Each row gives the density of states near the Fermi level and defect formation energy of one of 13 iridium vacancies, as calculated with PBE in Quantum ESPRESSO.

| crystal | crystal structure | defect | DOS within 0.4 eV of the Fermi level (states/eV per atom) | defect formation energy (eV) |
|---|---|---|---|---|
| IrWO6 | P4/mmm | Ir vacancy, cell of 31 atoms | 0.63 | 9.4 |
| RhIrO4 | Cmmm | Ir vacancy, cell of 23 atoms | 0.67 | 4.1 |
| TiIrO4 | Cmmm | Ir vacancy, cell of 23 atoms | 0.53 | 3.0 |
| Al4CuIr | I422 | Ir vacancy, cell of 23 atoms | 0.40 | 2.6 |
| TiIr2RuO8 | Cmm2 | Ir vacancy (site 2 of 2), cell of 23 atoms | 0.58 | 2.5 |
| NiPtIr2Si4 | Pm | Ir vacancy (site 2 of 2), cell of 31 atoms | 0.26 | 2.3 |
| PtIrSi2 | P2_1/m | Ir vacancy, cell of 31 atoms | 0.19 | 2.3 |
| SrIrO3 | Cmcm | Ir vacancy, cell of 29 atoms | 0.68 | 2.1 |
| Cu2Ir | CdI2 type | Ir vacancy, −1.5% biaxial strain in the (0001) plane, cell of 26 atoms | 0.66 | 1.6 |
| Al2CuIr | Pmmm | Ir vacancy, −3% biaxial strain in the (100) plane, cell of 31 atoms | 0.31 | 1.3 |
| KIr4O8 | I4/m | Ir vacancy, cell of 25 atoms | 0.56 | 0.9 |
| SrIr2 | cubic Laves | Ir vacancy, cell of 23 atoms | 0.94 | 0.7 |
| Ir2RuWO8 | Cmmm | Ir vacancy, cell of 23 atoms | 0.39 | 0.5 |

Knowing the defect formation energy of a crystal in this table says little about its density of states near the Fermi level. Density of states near the Fermi level ranges from 0.19 states/eV per atom for the Ir vacancy in PtIrSi2 to 0.94 states/eV per atom for the Ir vacancy in SrIr2.